Calculation setup: r2SCAN, code VASP. The table gives maximum atomic spin moments for 12 crystals of space group Pnma. The structures had been relaxed with PBE+U beforehand. The average atomic mass column is taken from the chemical formula, not computed.

| crystal | max. spin moment of an atom (μB) | mean atomic mass (u) |
|---|---|---|
| BeFe2O4 | 4.09 | 26 |
| Co2BO3F | 2.73 | 28 |
| KMnSO4 | 4.66 | 27 |
| CaCrO3 | 2.08 | 28 |
| NaMnCuO2 | 3.94 | 35 |
| LiCoAsO4 | 2.67 | 29 |
| Mn2SO4 | 4.53 | 29 |
| SrYNiO4 | 0.86 | 43 |
| VCrPbO4 | 2.95 | 53 |
| NaVF5 | 0.98 | 24 |
| NiAgPO4 | 1.73 | 37 |
| MnFeAgO4 | 3.88 | 40 |

In this set, maximum atomic spin moment does not follow mean atomic mass in any clear way. The largest maximum atomic spin moment in the table belongs to KMnSO4 (4.66 μB), the smallest to SrYNiO4 (0.86 μB). For the 4 entries that contain manganese, the average maximum atomic spin moment comes to 4.25 μB, and for the remainder to 2.26 μB. Caveat: the calculations say nothing about synthesis. Some of these crystals exist only on paper.